**Crystals that contain silicon, computed minimum direct gap, density and mean nearest-neighbour distance**

The following table contains the minimum direct gap, density and mean nearest-neighbour distance of 13 crystals that contain silicon. All values are calculated, using LDA in SIESTA.

| crystal | minimum direct gap (eV) | density (g/cm³) | mean nearest-neighbour distance (Å) |
|---|---|---|---|
| Hf2SiSnO8 (I-4m2) | 3.44 | 7.53 | 1.834 |
| BaSiO3 (cubic perovskite) | 1.79 | 6.68 | 2.034 |
| Cu2HgSiTe4 (Pmn2_1) | 0.19 | 6.65 | 2.563 |
| HfSi2SnO8 (I-4m2) | 2.76 | 6.33 | 1.703 |
| ZnSiN2 (R-3m) | 3.05 | 6.02 | 1.974 |
| SnSiO4 (I4_1md) | 2.23 | 5.88 | 1.804 |
| ZnSiO3 (C2/m) | 3.26 | 5.11 | 1.755 |
| SiSn (zinc blende) | 0.67 | 4.58 | 2.585 |
| TiSiO4 (Cmmm) | 0.96 | 4.35 | 1.812 |
| Si3CO8 (C2/m) | 3.10 | 4.20 | 1.655 |
| TiSiC2 (R3m) | 1.33 | 3.62 | 1.923 |
| Si3Ge (P-4m2) | 0.53 | 3.17 | 2.363 |
| ZrSiO4 (F-43m) | 5.21 | 2.20 | 1.674 |

The mean nearest-neighbour distance ranges from 1.655 Å for Si3CO8 to 2.585 Å for SiSn. The minimum direct gap and the mean nearest-neighbour distance tend to move in opposite directions: where the minimum direct gap is larger, the mean nearest-neighbour distance is mostly smaller. Hf2SiSnO8 and HfSi2SnO8 run against this tendency. Hf2SiSnO8 has the larger minimum direct gap of the two (3.44 eV against 2.76 eV), yet its mean nearest-neighbour distance is larger (1.834 Å against 1.703 Å). Not all of the crystals considered need be obtainable in practice. Calculations of this kind do not decide the matter, and some exist only on paper.